## Mean nearest-neighbour distance and formation energy of crystals that contain calcium

For 6 crystals that contain calcium, the mean nearest-neighbour distance and formation energy below were calculated with PBE+SOC in SIESTA 5.4.2.

| crystal | structure | mean nearest-neighbour distance (Å) | formation energy (eV/atom) |
|---|---|---|---|
| CaHgAsI | Pmm2 | 2.78 | -0.8002 |
| CsCaF3 | cubic perovskite | 2.46 | -3.7391 |
| CaMgAsI | Pmm2 | 2.77 | -0.9636 |
| CaMgAsCl | Pmm2 | 2.68 | -1.3392 |
| CaCdAsI | Pmm2 | 2.79 | -0.7936 |
| CaZnAsI | Pmm2 | 2.70 | -0.7617 |

The formation energy ranges from -3.7391 eV/atom for CsCaF3 to -0.7617 eV/atom for CaZnAsI. The mean nearest-neighbour distance tends to be larger where the formation energy is higher. Compare CaZnAsI and CaHgAsI: the formation energy is -0.7617 eV/atom against -0.8002 eV/atom, the mean nearest-neighbour distance 2.70 Å against 2.78 Å, so CaZnAsI combines a higher formation energy with a mean nearest-neighbour distance that is smaller.